## Electronic permittivity and band gap of crystals that contain potassium

This table covers 7 crystals that contain potassium. For each, the electronic permittivity and band gap were computed with PBE. Quantum ESPRESSO was used.

| crystal | electronic relative permittivity | band gap (eV) |
|---|---|---|
| KLi6BiO6 (R-3m) | 3.81 | 1.537 |
| K2PtCl6 (Fm-3m) | 3.18 | 1.774 |
| K2Se (antifluorite) | 3.30 | 2.114 |
| Rb2KScH6 (Fm-3m) | 3.00 | 2.951 |
| RbKCd2F6 (Fm-3m) | 2.35 | 3.057 |
| K2IBr (P4/mmm) | 3.03 | 3.124 |
| KH (rock salt) | 2.73 | 3.435 |

The band gap ranges from 1.537 eV for KLi6BiO6 to 3.435 eV for KH. Crystals with a higher electronic permittivity mostly have a smaller band gap. This is a tendency, not a strict rule. Against this tendency, the band gap of K2Se (2.114 eV) is larger than that of K2PtCl6 (1.774 eV), although K2Se has a higher electronic permittivity (3.30 against 3.18).